This table lists the lattice parameters c of 13 crystals of space group C222 that contain gold, calculated with PBEsol in SIESTA. The mean atomic mass column comes straight from the chemical formula, not from the calculations.

| crystal | c (Å) | mean atomic mass (u) |
|---|---|---|
| In8CuAu | 6.37 | 117.9 |
| In8AuPd | 6.38 | 122.2 |
| AuBi8Sb | 6.99 | 199.1 |
| AuPtSn8 | 6.54 | 134.2 |
| In8CdAu | 6.38 | 122.8 |
| NiAuSn8 | 6.47 | 120.5 |
| In8NiAu | 6.30 | 117.4 |
| In8AuSb | 6.51 | 123.7 |
| CuAuSn8 | 6.46 | 121.0 |
| CoAuSn8 | 6.44 | 120.6 |
| AuPdSn8 | 6.47 | 125.3 |
| In8AgAu | 6.45 | 122.3 |
| AuSn8Sb | 6.72 | 126.8 |

The mean atomic mass and the lattice parameter c mostly move together, so a higher mean atomic mass usually means a larger lattice parameter c. Not every pair fits. The mean atomic mass of In8CdAu is higher than that of NiAuSn8 (122.8 u against 120.5 u), and still the lattice parameter c of In8CdAu is smaller (6.38 Å against 6.47 Å). The largest lattice parameter c in the table belongs to AuBi8Sb, at 6.99 Å, and the smallest lattice parameter c belongs to In8NiAu, at 6.30 Å.